### Calculated mean nearest-neighbour distance, interlayer binding energy and layer spacing of sheets that contain bismuth

Listed below are the mean nearest-neighbour distance, interlayer binding energy and layer spacing of 8 sheets that contain bismuth. All values were calculated at the PET-OMat-S+D3(BJ) level, with UPET used throughout.

| crystal | form | mean nearest-neighbour distance (Å) | binding energy of the two layers (J/m²) | layer spacing (Å) |
|---|---|---|---|---|
| BiSbTeSe2 | turned 180°, Se over Sb | 2.903 | 0.3367 | 9.84 |
| Bi2Se2S | parallel, Se over Se | 2.873 | 0.1770 | 10.39 |
| Bi2Te3 | parallel, Te over Bi | 3.093 | 0.3564 | 10.48 |
| Bi2Se3 | parallel, Se over a deeper Se | 2.902 | 0.3503 | 9.54 |
| BiAsTeSe2 | turned 180°, Te over Bi | 2.833 | 0.3712 | 9.68 |
| MnBi2Te4 | turned 180°, Te over Bi | 2.974 | 0.3731 | 13.67 |
| Bi2TeSe2 | parallel, Se over Te | 2.944 | 0.3402 | 9.79 |
| BiSbSe3 | parallel, Se over a deeper Se | 2.860 | 0.3630 | 9.50 |

The layer spacing and the mean nearest-neighbour distance are found to rise together in most cases. Not every pair fits. For Bi2Se2S the layer spacing is 10.39 Å and the mean nearest-neighbour distance is 2.873 Å. For Bi2TeSe2 they are 9.79 Å and 2.944 Å. The mean nearest-neighbour distance of Bi2Se2S is smaller, although its layer spacing is larger.